This section collects the outward shift of the neighbours and maximum gap near the Fermi level of 10 point defects in crystals that contain gallium. Every value was obtained from PBE+D3(BJ) calculations carried out in the unnamed code.

| crystal | crystal structure | defect | mean outward shift of neighbours (Å) | max. gap near the Fermi level (eV) |
|---|---|---|---|---|
| Ga3InSeS3 | P3m1 | In-on-Ga antisite (site 1 of 3), cell of 32 atoms | 0.1 | 1.101 |
| GaS | P6_3/mmc | S-on-Ga antisite, cell of 32 atoms | 0.2 | 1.000 |
| Ga3InSe3S | P3m1 | Ga vacancy (site 3 of 3), cell of 31 atoms | -0.4 | 0.548 |
| Ga3InTeSe3 | P3m1 | Ga-on-In antisite, −0.75% biaxial strain in the (0001) plane, cell of 32 atoms | -0.1 | 0.516 |
| Ga3InS4 | P3m1 | S vacancy (site 2 of 4), cell of 31 atoms | -0.2 | 0.479 |
| GaSe | R3m | Ga vacancy (site 1 of 2), +2% biaxial strain in the (0001) plane, cell of 63 atoms | -0.6 | 0.454 |
| Ga3InSe4 | P3m1 | Ga vacancy (site 1 of 3), cell of 31 atoms | -0.4 | 0.399 |
| GaIn3Se3S | P3m1 | Se-on-S antisite, cell of 32 atoms | 0.0 | 0.390 |
| GaIn3TeSe3 | P3m1 | In-on-Ga antisite, cell of 32 atoms | 0.1 | 0.353 |
| Ga2In2TeSe3 | Cm | In-on-Ga antisite (next to 1 Ga and 3 Se), +1% biaxial strain in the (100) plane, cell of 32 atoms | 0.2 | 0.217 |

Comparing the maximum gap near the Fermi level with the outward shift of the neighbours across the table reveals no clear trend. Separating the table into the 3 crystals that contain tellurium and the rest gives mean values of the outward shift of the neighbours of 0.1 Å and -0.2 Å respectively.